## Calculated band gap, volume per atom and net spin moment per atom of crystals that contain sulfur

For each of the 6 crystals that contain sulfur below, the band gap, volume per atom and net spin moment per atom were calculated with PBEsol, using VASP 6.6.1.

```
crystal                    band gap (eV)  volume per atom (Å³)  net moment per atom (μB)
PrFeS3 (cubic perovskite)           0.00                17.979                      0.93
Co2SO (P3m1)                        0.00                12.063                      0.45
TiCrCuS4 (Imma)                     0.00                16.775                      0.41
MnS2 (Pa-3)                         0.00                13.394                      0.33
Fe2NiS4 (spinel)                    0.00                14.062                      0.26
NbV3S8 (C2/m)                       0.00                16.410                      0.24
```

The largest volume per atom here belongs to PrFeS3 (17.979 Å³), and the smallest to Co2SO (12.063 Å³). The volume per atom shows no obvious dependence on the net spin moment per atom across the table.